Crystals of two elements: calculated density and volume per atom

For 11 crystals of two elements, the density and volume per atom were obtained from HF calculations in the unnamed code and are collected in the following table. The mean atomic mass in the table is not a result of the calculations but follows directly from the chemical formula.

\begin{tabular}{lrrrr}
\hline
crystal & structure & density (g/cm³) & mean atomic mass (u) & volume per atom (Å³) \\
\hline
BP & zinc blende & 2.9 & 20.89 & 12.1 \\
SiC & zinc blende & 3.2 & 20.05 & 10.4 \\
AlN & wurtzite & 3.3 & 20.49 & 10.3 \\
BN & zinc blende & 3.5 & 12.41 & 5.8 \\
MgO & rock salt & 3.7 & 20.15 & 9.2 \\
MnO & zinc blende & 4.1 & 35.47 & 14.5 \\
GaAs & zinc blende & 5.0 & 72.32 & 23.9 \\
ZnO & CsCl type & 7.2 & 40.69 & 9.3 \\
AlRu & CsCl type & 7.9 & 64.03 & 13.4 \\
NbTe & WC type & 8.4 & 110.25 & 21.9 \\
HfN & CsCl type & 14.1 & 96.25 & 11.4 \\
\hline
\end{tabular}

A larger volume per atom is generally accompanied by a higher mean atomic mass, although the trend is not strict. An exception is found for MnO and HfN. The volume per atom of MnO is larger (14.5 Å³ against 11.4 Å³), yet its mean atomic mass is lower (35.47 u against 96.25 u).

Likewise, BP has a larger volume per atom than ZnO (12.1 Å³ and 9.3 Å³, respectively), yet the mean atomic mass of BP is lower (20.89 u compared with 40.69 u). The mean volume per atom amounts to 9.2 Å³ for the 3 crystals that contain nitrogen and to 14.3 Å³ for the others. The largest volume per atom in the table is found for GaAs (23.9 Å³), and the smallest for BN (5.8 Å³).